# Crystals with the bcc structure and their density of states near the Fermi level, volume per atom, elastic constant C12 and Fermi velocity

The density of states near the Fermi level, volume per atom, elastic constant C12 and Fermi velocity given here for 8 crystals with the bcc structure are calculated values, obtained with PW91 in VASP 6.6.1.

| crystal | DOS within 0.2 eV of the Fermi level (states/eV per atom) | volume per atom (Å³) | C12 (GPa) | mean Fermi velocity (×10⁵ m/s) |
|---|---|---|---|---|
| V | 1.809 | 13.41 | 142 | 3.893 |
| Ta | 1.364 | 18.32 | 162 | 5.888 |
| Cs | 1.291 | 115.39 | 2 | 5.371 |
| Ba | 1.253 | 62.57 | 7 | 3.796 |
| K | 0.752 | 73.51 | 3 | 8.241 |
| Mo | 0.638 | 15.85 | 160 | 7.826 |
| W | 0.474 | 16.24 | 201 | 8.032 |
| Au | 0.293 | 18.10 | 142 | 13.748 |

The highest elastic constant C12 in the table is found for W (201 GPa), the lowest for Cs (2 GPa). As a rule, crystals whose elastic constant C12 is higher have a smaller volume per atom. The tendency is not followed by Ta and V. Although the elastic constant C12 of Ta is higher (162 GPa against 142 GPa), its volume per atom is larger than that of V (18.32 Å³ against 13.41 Å³).